## Crystals of space group Cm that contain phosphorus, with calculated shear modulus and volume per atom

The table below lists shear modulus and volume per atom for 9 crystals of space group Cm that contain phosphorus, calculated with PET-OMat-S in UPET. The column for mean atomic mass is obtained from the formula of each crystal and not from the calculations.

\begin{tabular}{lrrr}
\hline
crystal & shear modulus (GPa) & volume per atom (Å³) & mean atomic mass (u) \\
\hline
Al3InB2P6 & 55 & 18.20 & 33.6 \\
Al3Ga2InAs2P4 & 41 & 22.63 & 50.7 \\
Ga5AsP3N & 51 & 19.27 & 53.0 \\
K4Na2Al2As3P & 15 & 27.48 & 42.7 \\
W2P3N & 86 & 14.69 & 79.1 \\
AlInB4P3N3 & 94 & 11.25 & 26.7 \\
AlIn4AuAs5P & 19 & 27.24 & 90.7 \\
Al6SbAs4P & 38 & 24.08 & 51.2 \\
AlIn2BP4 & 40 & 20.76 & 48.9 \\
\hline
\end{tabular}

In general, the volume per atom is smaller where the shear modulus is higher. Al3Ga2InAs2P4 and AlIn2BP4 do not follow the tendency. The shear modulus is 41 GPa for Al3Ga2InAs2P4 and 40 GPa for AlIn2BP4, so higher for Al3Ga2InAs2P4, while the volume per atom of Al3Ga2InAs2P4 (22.63 Å³) is larger than that of AlIn2BP4 (20.76 Å³).

The highest shear modulus in the table is that of AlInB4P3N3, at 94 GPa, and the lowest is that of K4Na2Al2As3P, at 15 GPa. The mean shear modulus is 77 GPa among the 3 crystals that contain nitrogen and 35 GPa among the remainder.